# Crystals of space group C222 that contain lead, lattice parameter a and formation energy

Here are calculated lattice parameter a and formation energy for 8 crystals of space group C222 that contain lead. The calculations were done with PBE in VASP. The mean atomic mass column comes from the chemical formula alone.

| crystal | mean atomic mass (u) | a (Å) | formation energy (eV/atom) |
|---|---|---|---|
| AuPdPb8 | 196.10 | 6.883 | −0.08 |
| ZnCd3PbTe4Se | 119.92 | 6.649 | −0.40 |
| ZrPb2O6 | 66.85 | 6.329 | −1.39 |
| GePb2O6 | 64.78 | 5.972 | −0.82 |
| Si2Ge3Pb | 80.21 | 5.838 | 0.17 |
| CrSnPb | 125.97 | 5.837 | 0.27 |
| Si4Ge6SnPb | 72.84 | 5.803 | 0.12 |
| MnMoSn2Pb2 | 133.78 | 5.756 | 0.18 |

- Sorting by lattice parameter a puts the crystals roughly, but not exactly, in order of falling formation energy.
- One exception is AuPdPb8: its lattice parameter a is larger than that of ZrPb2O6 (6.883 Å against 6.329 Å), yet its formation energy is higher (−0.08 eV/atom against −1.39 eV/atom).
- Mean lattice parameter a: 5.799 Å for the 3 crystals that contain tin, 6.334 Å for all others.